**Computed values: work function and density of states near the Fermi level of films that contain titanium**

Each row is one of 9 films that contain titanium. The work function and density of states near the Fermi level come from calculations with RPBE. The program was SIESTA. Structural relaxation was done first, with PBEsol, not with the method used for the values here.

\begin{tabular}{lrrrr}
\hline
crystal & crystal structure & film & work function (eV) & DOS within 0.2 eV of the Fermi level (states/eV per atom) \\
\hline
TiVO4(010) & Cmmm & 13.0 Å & 5.18 & 0.357 \\
TiNbO4(010) & Cmmm & 13.5 Å & 4.11 & 0.568 \\
TiTa(010) & Cmmm & 6.9 Å & 4.06 & 1.727 \\
Ti3Sn(0001) & P6\_3/mmc & 7.0 Å & 3.71 & 1.946 \\
HfTiSi2(100) & Pmn2\_1 & 7.4 Å & 3.40 & 0.573 \\
Ti3SeS2(010) & Cm & 8.2 Å & 3.24 & 0.795 \\
Ti2Mo3(100) & C2/m & 19.0 Å & 2.68 & 1.055 \\
HfTi2CN2(110) & I4/mmm & 6.6 Å & 2.66 & 0.280 \\
TiH2(110) & fluorite & 10.8 Å & 2.54 & 0.525 \\
\hline
\end{tabular}

The work function says little about the density of states near the Fermi level here. The two do not follow each other in any clear way. Ti2Mo3(100) has a work function of 2.68 eV, and HfTi2CN2(110) one of 2.66 eV. That is nearly the same. Yet the density of states near the Fermi level is 1.055 states/eV per atom for Ti2Mo3(100) and 0.280 states/eV per atom for HfTi2CN2(110).